Crystals that contain hafnium: formation energy and minimum direct gap

For 10 crystals that contain hafnium I ran r2SCAN+D3(BJ) calculations in the unnamed plane-wave code to get the formation energy and minimum direct gap. The values are in the table.

| crystal | structure | formation energy (eV/atom) | minimum direct gap (eV) |
|---|---|---|---|
| Mg2HfSiO6 | R3 | -3.19 | 5.732 |
| MgHfSi2O7 | C2 | -3.28 | 5.550 |
| HfO2 | P4_2/nmc | -3.79 | 5.336 |
| HfO2 | I4_1/amd | -3.78 | 5.283 |
| KLaHf2O6 | I-42m | -3.57 | 4.678 |
| HfO2 | fluorite | -3.76 | 4.320 |
| LaHf2CuO6 | P4/mmm | -3.09 | 1.634 |
| ZrHf4Se8S2 | P3m1 | -1.62 | 1.336 |
| Zr2Hf3Se7S3 | P3m1 | -1.66 | 1.324 |
| HfPtSe3S | P3m1 | -1.08 | 1.276 |

The minimum direct gap and the formation energy tend to move in opposite directions in this table, although a few rows break the pattern. Mg2HfSiO6 and HfO2 (I4_1/amd) do not fit the trend: minimum direct gap 5.732 eV against 5.283 eV, yet formation energy -3.19 eV/atom against -3.78 eV/atom, so the formation energy of Mg2HfSiO6 is higher.